Calculations with MACE-MPA-0, run in MACE, provide the density and elastic constant C11 of the 17 crystals of space group R3 below.

| crystal | density (g/cm³) | C11 (GPa) |
|---|---|---|
| InCuSi2O6 | 5.362 | 358.90 |
| FeCuSn2O6 | 6.284 | 229.08 |
| Mn2BiSbO6 | 6.888 | 108.83 |
| Mg2ZrSiO6 | 4.247 | 318.05 |
| Co8Si7Ge | 7.033 | 414.88 |
| Al3Pd3PtGe | 9.376 | 207.49 |
| Lu4ScAl2GaO12 | 7.544 | 313.65 |
| GaFeBi2O6 | 8.262 | 211.35 |
| Na3AsH6O7 | 2.555 | 65.39 |
| VCo3Si3Ge | 6.772 | 316.09 |
| TiFe2BiO6 | 6.321 | 200.21 |
| Sc2FeBiO6 | 5.853 | 254.08 |
| NaTiSnBiO6 | 6.466 | 232.87 |
| Cr3ReSi4 | 7.278 | 372.60 |
| La2ScInO6 | 6.210 | 239.68 |
| Y3AlO6 | 4.973 | 277.14 |
| Lu2MgHfO6 | 8.528 | 273.98 |

Of all entries, Al3Pd3PtGe has the highest density (9.376 g/cm³) and Na3AsH6O7 the lowest density (2.555 g/cm³). Knowing the elastic constant C11 of a crystal here says little about its density. Compare Y3AlO6 and Lu2MgHfO6. Their elastic constants C11 almost agree, 277.14 GPa against 273.98 GPa, but their densities differ clearly, 4.973 g/cm³ against 8.528 g/cm³. The mean density is 7.727 g/cm³ for the 3 crystals that contain germanium and 6.198 g/cm³ for all other entries.